Density of states near the Fermi level and Fermi velocity of crystals that contain titanium

For 12 crystals that contain titanium, we calculated the density of states near the Fermi level and Fermi velocity with rSCAN as implemented in Quantum ESPRESSO 7.5. All structures were first relaxed with r2SCAN, a method other than the one used here. Unlike the other columns, the mean atomic mass was not calculated but taken from the formula.

```
crystal   structure  DOS within 0.2 eV of the Fermi level (states/eV per atom)  mean atomic mass (u)  mean Fermi velocity (×10⁵ m/s)
Ti2CN          Pmm2                                                       0.66                    30                           2.503
TiH2         I4/mmm                                                       0.33                    17                           2.748
TiPd           Pmma                                                       1.04                    77                           3.234
TiRh         P4/mmm                                                       1.11                    75                           3.765
TiW            R-3m                                                       1.40                   116                           3.941
TiAl         P4/mmm                                                       0.81                    37                           4.049
TiAlNiRu       P4mm                                                       0.34                    59                           4.077
TiMo           R-3m                                                       1.15                    72                           4.217
TiMo      CsCl type                                                       1.73                    72                           4.256
TiMo           Cmmm                                                       1.13                    72                           4.536
TiAg         P4/nmm                                                       0.38                    78                           4.788
TiNbCN       P4/mmm                                                       0.37                    42                           7.490
```

In this table, the Fermi velocity and the mean atomic mass show no clear relation. Of all crystals listed, TiNbCN has the highest Fermi velocity (7.490 ×10⁵ m/s), while Ti2CN has the lowest Fermi velocity (2.503 ×10⁵ m/s).